In the following table, 9 films with (110) faces that contain copper are compared by their work function and surface energy, as calculated with PBEsol in Quantum ESPRESSO.

| crystal | crystal structure | film | work function (eV) | surface energy (J/m²) |
|---|---|---|---|---|
| NiCu(110) | P4/mmm | 5.3 Å | 4.95 | 2.28 |
| Ti4CuAg(110) | P4/mmm | 8.2 Å | 3.99 | 2.14 |
| Cu(110) | fcc | 7.6 Å | 4.56 | 1.95 |
| NiCu3(110) | Pmmm | 6.1 Å | 5.01 | 1.81 |
| ScInCu2(110) | Heusler | 4.5 Å | 4.03 | 1.48 |
| CuAu(110) | P4/mmm | 8.0 Å | 5.08 | 1.47 |
| AlCu(110) | P4/mmm | 11.8 Å | 4.54 | 1.29 |
| AlCu2Ag2(110) | I4mm | 6.3 Å | 4.64 | 1.27 |
| ZnCu2Hg(110) | Pmmm | 6.4 Å | 4.74 | 1.05 |

The largest work function belongs to CuAu(110) (5.08 eV), the smallest to Ti4CuAg(110) (3.99 eV). Within this set, the work function does not follow the surface energy in any recognizable way.